Results for point defects in crystals that contain carbon: change in volume per atom and distance to the site's neighbours

The table below lists the change in volume per atom and distance to the site's neighbours of 8 point defects in crystals that contain carbon, calculated with HSE06 in the unnamed code.

```
crystal,crystal structure,defect,change in volume (%),mean distance to neighbours (Å)
B13C2,R-3m,7.69% N,-4.45,1.797
Zr5Ga2C3,R-3m,"Ti-doped, cell of 30 atoms",-1.33,2.316
ZrHf2C2,R-3m,"N-doped, cell of 35 atoms",-0.57,2.299
TiWSi3C5,P3m1,"B-doped, cell of 40 atoms",0.81,2.012
Ta2GaC,P6_3/mmc,"P-doped, cell of 32 atoms",2.70,2.319
Ti8C5,R-3m,"Ge-doped, cell of 26 atoms",4.53,2.330
Sc2C,CdI2 type,25% Ge,11.01,2.571
SiC,P6_3mc,25% As,17.95,2.319
```

Of the crystals in the table, Sc2C with 25% Ge has the largest distance to the site's neighbours (2.571 Å) and B13C2 with 7.69% N the smallest distance to the site's neighbours (1.797 Å). As the distance to the site's neighbours becomes larger, the change in volume per atom mostly becomes larger too, with some exceptions. Ti-doped Zr5Ga2C3 and B-doped TiWSi3C5 go against this tendency. The distance to the site's neighbours is larger for Ti-doped Zr5Ga2C3 (2.316 Å) than for B-doped TiWSi3C5 (2.012 Å), whereas the change in volume per atom of Ti-doped Zr5Ga2C3, −1.33 %, is smaller than that of B-doped TiWSi3C5, 0.81 %. Although the distance to the site's neighbours of N-doped ZrHf2C2 (2.299 Å) is almost equal to that of SiC with 25% As (2.319 Å), their changes in volume per atom differ clearly, at −0.57 % and 17.95 %.